**Crystals of two elements: formation energy and minimum direct gap**

Here are formation energy and minimum direct gap for 8 crystals of two elements. The calculations used LDA and were carried out in GPAW 26.7.0. The mean atomic mass follows directly from the formula of each crystal.

```json
[
  {"crystal": "SiGe", "structure": "P-3m1", "mean atomic mass (u)": 50.36, "formation energy (eV/atom)": 0.0268, "minimum direct gap (eV)": 0.612},
  {"crystal": "AlN", "structure": "zinc blende", "mean atomic mass (u)": 20.49, "formation energy (eV/atom)": -1.6718, "minimum direct gap (eV)": 4.378},
  {"crystal": "SiGe", "structure": "P-6m2", "mean atomic mass (u)": 50.36, "formation energy (eV/atom)": 0.0286, "minimum direct gap (eV)": 0.468},
  {"crystal": "GaSe", "structure": "P-6m2", "mean atomic mass (u)": 74.35, "formation energy (eV/atom)": -0.5515, "minimum direct gap (eV)": 0.742},
  {"crystal": "AlSb", "structure": "wurtzite", "mean atomic mass (u)": 74.37, "formation energy (eV/atom)": -0.1520, "minimum direct gap (eV)": 1.009},
  {"crystal": "MgO", "structure": "zinc blende", "mean atomic mass (u)": 20.15, "formation energy (eV/atom)": -2.8814, "minimum direct gap (eV)": 3.717},
  {"crystal": "BP", "structure": "R-3m", "mean atomic mass (u)": 20.89, "formation energy (eV/atom)": -0.3501, "minimum direct gap (eV)": 2.365},
  {"crystal": "Si3N4", "structure": "P31c", "mean atomic mass (u)": 20.04, "formation energy (eV/atom)": -1.4022, "minimum direct gap (eV)": 4.625}
]
```

Crystals with a higher formation energy mostly have a smaller minimum direct gap. Si3N4 and MgO are one exception to this. The formation energy of Si3N4 is higher (−1.4022 eV/atom against −2.8814 eV/atom). Its minimum direct gap is larger (4.625 eV against 3.717 eV).